### Crystals of space group R3 that contain oxygen: net spin moments per atom

For 12 crystals of space group R3 that contain oxygen, the net spin moments per atom were calculated with PBEsol in VASP, and the results are collected in the table. The mean atomic mass follows from the formula alone and does not come from the calculations.

| crystal | net moment per atom (μB) | mean atomic mass (u) |
|---|---|---|
| Mn2FeAuO6 | 0.100 | 46 |
| TiCo2BiO6 | 0.300 | 47 |
| MgCu2WO6 | 0.199 | 43 |
| Cr2FeCoO6 | 1.041 | 31 |
| ScCrFeCoO6 | 0.800 | 31 |
| CrAl3O6 | 0.300 | 23 |
| Fe2BiSbO6 | 0.600 | 54 |
| LaSc2RuO6 | 0.100 | 43 |
| ZnCuSi2O6 | 0.100 | 28 |
| LaInNi2O6 | 0.071 | 47 |
| TiCoNiSnO6 | 0.500 | 38 |
| Sc2TiSbO6 | 0.099 | 36 |

Among these crystals, the net spin moment per atom is largest for Cr2FeCoO6 and smallest for LaInNi2O6, at 1.041 μB and 0.071 μB respectively. There is no obvious connection here between the mean atomic mass and the net spin moment per atom. Of the crystals listed, 3 contain chromium. Their mean net spin moment per atom is 0.714 μB, while that of the others is 0.230 μB.

Not all of these crystals have necessarily been made. Such calculations cannot tell which can be, and some exist only on paper.